### Shear modulus, Poisson's ratio and maximum zone-centre phonon frequency without LO shift of crystals that contain selenium

For 15 crystals that contain selenium we calculated the shear modulus, Poisson's ratio and maximum zone-centre phonon frequency without LO shift with rev-vdW-DF2, using VASP, and the results are collected in the table below. The mean atomic mass is not a result of the calculations but follows directly from the formula.

| crystal | mean atomic mass (u) | shear modulus (GPa) | Poisson's ratio | max. phonon at Γ, no LO shift (cm⁻¹) |
|---|---|---|---|---|
| Al2TeSe (P6_3mc) | 65.13 | 15.9 | 0.2516 | 435 |
| TiPtSe2S2 (Cm) | 77.50 | 22.9 | 0.2606 | 402 |
| NbWSe2S2 (P3m1) | 83.13 | 32.6 | 0.2454 | 391 |
| TiSeS (P3m1) | 52.97 | 27.1 | 0.2145 | 353 |
| NbPtSe2S2 (P3m1) | 85.01 | 28.7 | 0.2336 | 345 |
| ZrSeS (P-3m1) | 67.42 | 24.4 | 0.2169 | 320 |
| P2Te2Se (R-3m) | 79.22 | 26.9 | 0.2304 | 315 |
| HfSeS (P-3m1) | 96.51 | 25.8 | 0.2122 | 313 |
| PtSnSe2S2 (Cm) | 89.31 | 21.9 | 0.2556 | 301 |
| SnSe2 (CdI2 type) | 92.22 | 18.1 | 0.2634 | 234 |
| In2TeSe (P6_3mc) | 109.05 | 12.2 | 0.2752 | 204 |
| In2TeSe (R3m) | 109.05 | 12.7 | 0.2743 | 202 |
| Ge2SeS (R-3m) | 64.07 | 46.9 | 0.2015 | 194 |
| Pb4Se3S (Pmm2) | 137.22 | 27.8 | 0.2616 | 172 |
| Ge2TeSe (P4/mmm) | 87.96 | 42.0 | 0.1909 | 88 |

At one end of the range sits Ge2SeS, whose shear modulus is 46.9 GPa, and at the other end sits In2TeSe (P6_3mc), with 12.2 GPa. As a rule, though not in every case, the crystals with a higher Poisson's ratio are those with a lower shear modulus. NbWSe2S2 and HfSeS run against this tendency. Although the Poisson's ratio of NbWSe2S2 is higher, 0.2454 as against 0.2122, its shear modulus (32.6 GPa) is higher than that of HfSeS (25.8 GPa).